Bulk modulus, formation energy and shear modulus in a set of crystals that contain gold

The table below gives the bulk modulus, formation energy and shear modulus of 10 crystals that contain gold. I calculated all values with MACE-MPA-0 in MACE.

```
crystal,bulk modulus (GPa),formation energy (eV/atom),shear modulus (GPa)
Mn2Ni3Au3 (P-4m2),147.7,-0.0305,52.35
Fe2Co2Au3Pt (P4mm),140.6,0.0523,47.32
ScAuSn (P6_3/mmc),97.6,-0.6113,41.88
Ca2GaAuO4 (P4/mmm),97.8,-1.8267,33.38
NiAuSnBi (P3m1),82.8,-0.1398,28.32
In2NiCu2Au (P3m1),111.1,-0.0359,22.83
Mn2CuAuSb2 (Cm),63.5,0.0333,16.70
MgInAu2Sn (P-6m2),60.2,-0.3337,16.16
Ag2AuSn (Amm2),70.5,-0.0541,14.17
InAuSb2 (P3m1),45.0,-0.0001,9.84
```

Sorting the crystals by bulk modulus does not bring their formation energies into any recognizable pattern. Not all of these crystals are necessarily possible to make, and calculations of this kind do not settle the question. Some exist only on paper.